The table lists 13 crystals of three elements with their volume per atom and longitudinal speed of sound, calculated with SevenNet-0 in SevenNet 0.13.0.

```
crystal           structure  volume per atom (Å³)  longitudinal speed of sound (km/s)
Hg5Te3Se2                Cm                 34.52                                 2.5
NaLi3I4               Pm-3m                 29.26                                 2.7
Ge3Se4O2                 P1                 24.75                                 3.1
NdHS                 P4/nmm                 17.37                                 5.1
ZrHf3Al12              Amm2                 17.26                                 5.0
Zr2SN                  R-3m                 15.35                                 6.1
Nb2SiC                 R-3m                 14.32                                 6.5
Ni2PtSi6              P-3m1                 14.19                                 5.3
RbNiF3     cubic perovskite                 14.17                                 4.9
KMgF3      cubic perovskite                 13.33                                 6.5
Al3InO6                C2/m                 11.05                                 7.4
Si2Sb2O7              Fd-3m                 10.78                                 7.6
TaCrC2                 R-3m                 10.03                                 6.0
```

The longitudinal speed of sound and the volume per atom tend to move in opposite directions. Zr2SN and RbNiF3 run against this. Zr2SN has the higher longitudinal speed of sound (6.1 km/s against 4.9 km/s), but its volume per atom, 15.35 Å³, is larger than the 14.17 Å³ of RbNiF3. The volume per atom ranges from 10.03 Å³ for TaCrC2 to 34.52 Å³ for Hg5Te3Se2.